## Maximum gap near the Fermi level and maximum atomic spin moment of point defects in crystals that contain oxygen

I calculated maximum gap near the Fermi level and maximum atomic spin moment for 17 point defects in crystals that contain oxygen with r2SCAN, using the unnamed plane-wave code. The results are collected in the table below. The geometries had been relaxed with PBEsol before I ran these calculations.

| crystal | crystal structure | defect | max. gap near the Fermi level (eV) | max. spin moment of an atom (μB) |
|---|---|---|---|---|
| Al2GaInO6 | Cm | Zn-doped, cell of 30 atoms | 3.19 | 0.18 |
| Ba2ZrTiO6 | P4mm | As-doped, cell of 40 atoms | 1.07 | 0.32 |
| Ga2O3 | R-3c | Ga vacancy, cell of 39 atoms | 2.99 | 0.49 |
| MgZnO2 | R-3m | 25% Au, −1.5% biaxial strain in the (0001) plane | 0.50 | 0.50 |
| YNbO4 | P2/c | 6.25% N | 1.99 | 0.51 |
| ZrHfTi2O8 | Pm | La-doped, cell of 48 atoms | 2.58 | 0.54 |
| HfTi3O8 | C222 | In-doped, cell of 36 atoms | 2.22 | 0.54 |
| SrTiGeO5 | P2_1/c | V-doped, cell of 32 atoms | 2.94 | 0.56 |
| Ti2AlCuO6 | R3 | Al vacancy, cell of 39 atoms | 1.44 | 0.59 |
| Na2Cu2TeO6 | C2/m | Cu vacancy, cell of 32 atoms | 0.69 | 0.66 |
| MgZn2O3 | Cm | Cu-doped, cell of 36 atoms | 0.75 | 0.67 |
| Hf2TiVO8 | Pm | O vacancy (site 1 of 8), cell of 23 atoms | 2.31 | 0.75 |
| BaHgO2 | R-3m | Hg vacancy, cell of 27 atoms | 2.25 | 0.87 |
| Sr2LaRuO6 | R-3 | La-on-Sr antisite, cell of 30 atoms | 1.48 | 1.53 |
| BaMnO3 | cubic perovskite | O interstitial, cell of 41 atoms | 0.49 | 2.37 |
| MnZnO3 | R32 | La-doped, cell of 40 atoms | 1.49 | 2.41 |
| Gd2O3 | P-3m1 | O vacancy (6-fold site), cell of 29 atoms | 2.48 | 6.82 |

The largest maximum gap near the Fermi level in the table belongs to Zn-doped Al2GaInO6 (3.19 eV), the smallest to the O interstitial in BaMnO3 (0.49 eV). Comparing the maximum gap near the Fermi level with the maximum atomic spin moment, I find no consistent pattern. For the 3 crystals that contain zinc, the maximum gap near the Fermi level averages 0.91 eV. For all other crystals in the table it averages 2.01 eV.